Here are densities of states near the Fermi level for 8 crystals that contain silver. None of these are measured. They were calculated with PBEsol in ABINIT 10.8.3. Before these calculations, the structures had been relaxed with PBE. Unlike the other columns, the mean atomic mass is not computed. The formula gives it.

| crystal | structure | mean atomic mass (u) | DOS within 0.2 eV of the Fermi level (states/eV per atom) |
|---|---|---|---|
| AgAu | R-3m | 152 | 0.287 |
| AgAu | CsCl type | 152 | 0.296 |
| AgAu | WC type | 152 | 0.299 |
| InAg | CsCl type | 111 | 0.395 |
| Ag4SbAs | P4mm | 105 | 0.422 |
| AgMo | Cmmm | 102 | 0.728 |
| CoAg | WC type | 83 | 1.171 |
| Ti3Ag | Cu3Au type | 63 | 1.861 |

Mean atomic mass and density of states near the Fermi level tend to move in opposite directions. Where the mean atomic mass is higher, the density of states near the Fermi level is usually lower. The highest density of states near the Fermi level in the table belongs to Ti3Ag. The lowest belongs to AgAu (R-3m).